Below are the lattice parameter a, longitudinal speed of sound, elastic constant C44 and Debye temperature for 10 crystals with the half-Heusler structure. All values were calculated with MACE-MPA-0 using MACE.

```
crystal   a (Å)  longitudinal speed of sound (km/s)  C44 (GPa)  elastic Debye temperature (K)
CoNiSi   5.3927                               4.931       7.31                          161.0
VCoSi    5.4710                               7.208      75.47                          505.5
VNiSi    5.4806                               6.693      73.83                          462.6
AlCoNi   5.5025                               5.141      20.37                          251.4
TaNiSi   5.6349                               5.869      82.71                          389.9
NbNiSi   5.6549                               6.396      70.60                          440.4
TiCoBi   6.0211                               4.878      52.04                          314.7
LuNiBi   6.4038                               3.789      45.77                          248.7
YAlAu    6.6493                               3.604      18.71                          197.9
DyPtBi   6.7210                               3.369      31.79                          193.2
```

On the whole, the longitudinal speed of sound is lower where the lattice parameter a is larger. Against this tendency, NbNiSi has a larger lattice parameter a than CoNiSi (5.6549 Å against 5.3927 Å) and still a higher longitudinal speed of sound (6.396 km/s against 4.931 km/s). At the top of the range of lattice parameter a is DyPtBi with 6.7210 Å. At the bottom is CoNiSi with 5.3927 Å.